# Crystals that contain silicon: maximum atomic spin moments

The table below gives the maximum atomic spin moments of 14 crystals that contain silicon, calculated with PBEsol in FLEUR MaX-R8.1. Structural relaxation was done beforehand, with PBE. The column for mean atomic mass needs no calculation, since the formula determines it.

```
crystal                mean atomic mass (u)  max. spin moment of an atom (μB)
Ti6CrSiC4 (P-6m2)                     34.61                              2.47
TiSi2 (fluorite)                      34.68                              0.00
Fe5SiB2 (I4/mcm)                      41.12                              2.10
CoSi (Pmmn)                           43.51                              0.41
Mn5Si3 (P6_3/mcm)                     44.87                              2.66
CoMoSi (half-Heusler)                 60.99                              0.00
InFe2Co4Si (R-3m)                     61.29                              2.81
TbRhSi3 (I4mm)                        69.22                              5.81
Hf2CoNi3Si4 (C222)                    70.43                              0.51
VNiPt2Si2 (Pmc2_1)                    92.66                              1.38
MnPtSi (half-Heusler)                 92.70                              3.20
MnAuSi (half-Heusler)                 93.33                              3.80
Ru4SiPb (P-6m2)                      106.59                              0.49
Hf2CoPt3Si4 (C222)                   111.35                              0.66
```

Taking only the 3 crystals that contain manganese, the maximum atomic spin moment averages 3.22 μB. The remaining crystals average 1.51 μB. There is no clear connection between the maximum atomic spin moment and the mean atomic mass of these crystals. Calculations of this kind do not show whether all of these crystals can be made, and some of them exist only on paper.